The table lists volume per atom, elastic constant C44, elastic constant C11 and elastic constant C33 for 17 crystals of space group P-6m2 that contain palladium. All values were calculated with MACE-MPA-0 in MACE 0.3.16.

<table>
<tr><th>crystal</th><th>volume per atom (Å³)</th><th>C44 (GPa)</th><th>C11 (GPa)</th><th>C33 (GPa)</th></tr>
<tr><td>Mn6PdIr</td><td>12.505</td><td>57.47</td><td>206.44</td><td>169</td></tr>
<tr><td>NiPdRu2Si2</td><td>12.838</td><td>76.93</td><td>320.95</td><td>330</td></tr>
<tr><td>Ni2Pd2SiGe</td><td>13.103</td><td>45.74</td><td>251.71</td><td>205</td></tr>
<tr><td>PdIrRu2Si2</td><td>13.561</td><td>75.69</td><td>350.16</td><td>418</td></tr>
<tr><td>PdPtRu2Si2</td><td>13.726</td><td>79.85</td><td>263.39</td><td>370</td></tr>
<tr><td>VPd4Ge</td><td>15.149</td><td>20.48</td><td>206.87</td><td>237</td></tr>
<tr><td>GaInCu2Pd2</td><td>15.193</td><td>19.40</td><td>194.97</td><td>234</td></tr>
<tr><td>GaPd4Ge</td><td>15.242</td><td>23.33</td><td>179.48</td><td>197</td></tr>
<tr><td>NiAuPd2Ge2</td><td>15.317</td><td>10.52</td><td>173.36</td><td>152</td></tr>
<tr><td>Pd4PtGe</td><td>15.581</td><td>15.52</td><td>208.61</td><td>287</td></tr>
<tr><td>Al2Ga2Pd7</td><td>15.920</td><td>4.85</td><td>188.97</td><td>198</td></tr>
<tr><td>Pd4GeSn</td><td>16.422</td><td>14.69</td><td>166.42</td><td>175</td></tr>
<tr><td>In3Pd8Sn</td><td>17.293</td><td>13.23</td><td>178.80</td><td>198</td></tr>
<tr><td>In3Pd8Sb</td><td>17.355</td><td>12.29</td><td>174.27</td><td>192</td></tr>
<tr><td>In3Pd8Bi</td><td>17.752</td><td>10.76</td><td>165.61</td><td>195</td></tr>
<tr><td>AuPd2Sn</td><td>18.506</td><td>49.35</td><td>83.02</td><td>179</td></tr>
<tr><td>Th2Au3Pd</td><td>22.684</td><td>15.39</td><td>164.98</td><td>108</td></tr>
</table>

Th2Au3Pd has the largest volume per atom in the table, 22.684 Å³. Mn6PdIr has the smallest volume per atom, 12.505 Å³. Volume per atom and elastic constant C11 run in opposite directions, as a rule. A larger volume per atom mostly comes with a lower elastic constant C11.

PdPtRu2Si2 breaks the tendency. With 13.726 Å³, its volume per atom is larger than the 12.505 Å³ of Mn6PdIr. Its elastic constant C11 of 263.39 GPa is higher than the 206.44 GPa of Mn6PdIr. Of the crystals, 3 contain gold. Their mean volume per atom is 18.836 Å³, against 15.117 Å³ for the others.